Crystals that contain phosphorus: density and mean nearest-neighbour distance

The table below lists the density and mean nearest-neighbour distance of 13 crystals that contain phosphorus, all calculated with LDA in SIESTA.

| crystal | density (g/cm³) | mean nearest-neighbour distance (Å) |
|---|---|---|
| AlB6PN6 (Fmm2) | 2.4 | 1.4910 |
| GaBPN (P-6m2) | 3.5 | 1.8447 |
| InB2P3 (Fmm2) | 3.6 | 1.9547 |
| YSc3In2P3N3 (C2/m) | 4.8 | 2.1997 |
| Ga4AsP3 (Amm2) | 4.5 | 2.3543 |
| AlGa4AsP4 (R3m) | 4.1 | 2.3554 |
| Sc3Ir2RuP3 (Amm2) | 9.1 | 2.4917 |
| Cd2Sn2AsP3 (C2) | 5.2 | 2.5308 |
| ScIn2AsP2 (P-6m2) | 4.3 | 2.5448 |
| TaPBr (P-6m2) | 8.7 | 2.5613 |
| Nb6AlP (Pm-3) | 7.9 | 2.5753 |
| Al2In3Sb3P2 (Imm2) | 4.9 | 2.5879 |
| SnPbPCl (P2/m) | 6.4 | 2.8577 |

Of the crystals in the table, Sc3Ir2RuP3 has the highest density, at 9.1 g/cm³, and AlB6PN6 has the lowest density, at 2.4 g/cm³. On the whole, the mean nearest-neighbour distance goes up with the density: where the density is higher, the mean nearest-neighbour distance tends to be larger too. Not every pair fits. Sc3Ir2RuP3 has a density of 9.1 g/cm³ and Al2In3Sb3P2 one of 4.9 g/cm³, so the density of Sc3Ir2RuP3 is higher, but the mean nearest-neighbour distance of Sc3Ir2RuP3 is smaller: 2.4917 Å, compared with 2.5879 Å for Al2In3Sb3P2.

The volumes from LDA usually come out slightly smaller than measured ones, so the corresponding densities are slightly too high.